### Results for crystals of space group Pm-3m: Debye temperature and density

The following 9 crystals of space group Pm-3m were calculated with PBE+D3(BJ) in CP2K, and the table gives their Debye temperature and density.

| crystal | elastic Debye temperature (K) | density (g/cm³) |
|---|---|---|
| Sr3BiN | 281.36 | 5.66 |
| K3LiI4 | 148.47 | 3.31 |
| Sr3PbO | 270.79 | 5.80 |
| Ca3PbO | 356.45 | 5.03 |
| KLi3I4 | 186.87 | 3.78 |
| Ba3PbO | 212.13 | 6.24 |
| Sr3BiP | 227.23 | 4.44 |
| Sr3BiAs | 206.47 | 4.58 |
| Sn4As3P | 287.64 | 6.51 |

The Debye temperature and the density broadly rise together: a higher Debye temperature usually comes with a higher density. The tendency does not hold for Ca3PbO compared with Ba3PbO. With a higher Debye temperature (356.45 K, against 212.13 K for Ba3PbO), Ca3PbO has a lower density, 5.03 g/cm³ against 6.24 g/cm³.